Films with (100) faces: work function and density of states near the Fermi level

For 10 films with (100) faces, the work function and density of states near the Fermi level given here were calculated with r2SCAN, using the unnamed code. The crystal structures had been relaxed with PBEsol before these calculations were performed.

```
crystal	crystal structure	film	work function (eV)	DOS within 0.2 eV of the Fermi level (states/eV per atom)
TiMo(100)	Cmmm	6.3 Å	3.61	1.368
CoRh(100)	–	8 Å, Co at the surface	5.04	0.912
NiPdGe(100)	Pmn2_1	5.9 Å	4.74	0.587
WGeSn(100)	C2/m	8.6 Å	4.53	0.525
ZrTa4C5(100)	C2/m	4.6 Å	4.51	0.504
ZrTiSi2(100)	P2_1/m	15.4 Å	3.51	0.475
TiO(100)	C2/m	9.7 Å	2.62	0.452
VReSi4(100)	C2/m	11.5 Å	4.57	0.435
Al4CuIr(100)	I422	9.0 Å	4.30	0.395
Rb2AgPdF6(100)	I4/mmm	12.2 Å	5.40	0.351
```

Comparing the density of states near the Fermi level with the work function across the table reveals no evident trend. Among the crystals listed, TiMo(100) has the highest density of states near the Fermi level, at 1.368 states/eV per atom, and Rb2AgPdF6(100) the lowest, at 0.351 states/eV per atom.